Here are calculated values for 11 crystals of space group P4mm that contain rhodium, covering lattice parameter a and density, obtained with PBEsol using VASP. The mean atomic mass is included for reference and follows from the formula, not from any calculation.

| crystal | a (Å) | mean atomic mass (u) | density (g/cm³) |
|---|---|---|---|
| CoPtRhRu | 2.663 | 114.50 | 14.55 |
| Ti3Ta2CuRh4 | 2.883 | 98.07 | 11.09 |
| Al3PtRhIr | 2.898 | 95.19 | 11.58 |
| Al3NiPtRh | 2.932 | 72.94 | 9.26 |
| Al3NiCuRh | 2.942 | 51.02 | 6.72 |
| Al4CoRh2Ru | 2.942 | 59.22 | 7.74 |
| AlNiCuRh | 2.949 | 63.03 | 8.59 |
| Al3AgPtRh | 3.054 | 81.13 | 9.33 |
| Al2CuRh | 3.201 | 55.10 | 6.75 |
| Ag3Rh3Sb2 | 4.022 | 109.48 | 10.93 |
| Al6CoRhRu4 | 4.176 | 60.67 | 7.83 |

As a rough rule in this table, the density is higher for crystals whose mean atomic mass is higher, although not every pair follows it. This does not hold for Ag3Rh3Sb2 and Al3PtRhIr: the mean atomic mass of Ag3Rh3Sb2 is higher (109.48 u compared with 95.19 u), but its density is lower, 10.93 g/cm³ against 11.58 g/cm³. Compared with Al3PtRhIr, the crystal Ag3Rh3Sb2 has heavier atoms, yet it is less dense. This comes down to volume: Ag3Rh3Sb2 has 16.640 Å³ per atom and Al3PtRhIr has 13.653 Å³, and because density is mean atomic mass divided by volume per atom, the larger volume more than makes up for the heavier atoms. Taking only the 8 crystals that contain aluminium, the average density is 8.47 g/cm³, compared with 12.19 g/cm³ for those that do not. The density spans from 6.72 g/cm³ for Al3NiCuRh up to 14.55 g/cm³ for CoPtRhRu.

Keep in mind that this kind of calculation says nothing about whether every one of these crystals can be made. Some are known only on paper.